Young's modulus, elastic constant C44 and volume per atom: values for crystals of two elements

Listed here are 9 crystals of two elements with their Young's modulus, elastic constant C44 and volume per atom. The values were calculated with PBEsol, using the unnamed plane-wave code.

\begin{tabular}{lrrr}
\hline
crystal & Young's modulus (GPa) & C44 (GPa) & volume per atom (Å³) \\
\hline
Na2Zn (I4/mcm) & 25 & 8.58 & 25.785 \\
ZnAg (CsCl type) & 79 & 67.23 & 15.128 \\
In2O3 (P-3m1) & 80 & 61.74 & 12.337 \\
Si3P4 (P31c) & 87 & 28.10 & 19.883 \\
ThSn3 (Cu3Au type) & 96 & 48.77 & 25.745 \\
SiGe9 (I-4m2) & 123 & 62.00 & 22.502 \\
InPd5 (R32) & 145 & 39.97 & 15.274 \\
Ga2O3 (R-3c) & 251 & 81.65 & 9.708 \\
VPt3 (Cu3Au type) & 323 & 155.03 & 14.485 \\
\hline
\end{tabular}

A higher elastic constant C44 generally goes with a smaller volume per atom in this table, with some exceptions. Compared with In2O3, ZnAg has the higher elastic constant C44 (67.23 GPa against 61.74 GPa) and yet the larger volume per atom (15.128 Å³ against 12.337 Å³).